Change in volume per atom and substitution energy for tin-doped crystals that contain oxygen

We calculated the change in volume per atom and substitution energy of 10 tin-doped crystals that contain oxygen. The method was SevenNet-0+D3(BJ), and the program was SevenNet 0.13.0. The results are in the table.

| crystal | crystal structure | defect | change in volume (%) | substitution energy (eV) |
|---|---|---|---|---|
| K2BaMgP2O8 | P-3m1 | Sn-doped, cell of 42 atoms | 4.671 | 6.748 |
| MgO | rock salt | Sn-doped, cell of 32 atoms | 6.361 | 6.280 |
| Al2SiO5 | Pnnm | Sn-doped, cell of 32 atoms | 4.781 | 5.848 |
| Y2O3 | C2/m | Sn-doped, cell of 30 atoms | 0.493 | 5.732 |
| Al3GaO6 | R3 | Sn-doped, cell of 40 atoms | 3.122 | 5.353 |
| HfTi3O8 | P2 | Sn-doped, cell of 24 atoms | 1.927 | 4.028 |
| LaSc2AlO6 | R3 | Sn-doped, cell of 40 atoms | 1.937 | 3.690 |
| MgZnO2 | P-4m2 | Sn-doped, cell of 32 atoms | 3.341 | 1.441 |
| Al2GaInO6 | R3 | Sn-doped, cell of 40 atoms | 0.051 | 0.441 |
| ScInCu2O4 | P-3m1 | Sn-doped, −1% biaxial strain in the (0001) plane, cell of 32 atoms | -0.089 | 0.079 |

A larger change in volume per atom generally went with a higher substitution energy. This was a tendency, not a strict rule. Sn-doped MgZnO2 went against this. Its change in volume per atom was larger than that of Sn-doped Y2O3 (3.341 % against 0.493 %). Yet its substitution energy was lower: 1.441 eV against 5.732 eV.

The defects carried no charge. Their energies assumed atoms were exchanged with the pure elements.